We calculated the minimum direct gaps of 17 crystals that contain oxygen. The calculations used r2SCAN and were run in Quantum ESPRESSO. These calculations start from structures relaxed with a different method, PBEsol. The mean atomic mass is not a result of the calculations. It follows from the formula.

```
crystal                    mean atomic mass (u)  minimum direct gap (eV)
K2HgO2 (I4/mmm)                              62                     2.59
La5YO9 (P3m1)                                62                     4.31
CsCuO2 (Cmcm)                                57                     1.42
KLiTa2O6 (R32)                               50                     2.71
RuSO (Pmn2_1)                                50                     1.75
LaNbO4 (C2/c)                                49                     4.31
LiTaO3 (R-3c)                                47                     3.40
SrZrO3 (P4/mbm)                              45                     4.07
La2Ti2O7 (Cmc2_1)                            44                     3.48
Ba2SrTi3O9 (Cmm2)                            43                     2.66
LaAlO3 (cubic perovskite)                    43                     4.05
Zr3TiO8 (Pmm2)                               37                     3.34
TiO2 (fluorite)                              27                     2.33
Mg3ZnO4 (P4/mmm)                             25                     4.27
Ti3SiO8 (C2/m)                               25                     1.99
VPO5 (C2/c)                                  23                     1.61
KCuH2O2 (C2)                                 23                     2.73
```

The mean minimum direct gap is 4.04 eV for the 4 crystals that contain lanthanum, and 2.68 eV for the others. In this table, the mean atomic mass and the minimum direct gap show no clear relation. Some of these crystals exist only on paper. The calculations do not show whether all of them can be made.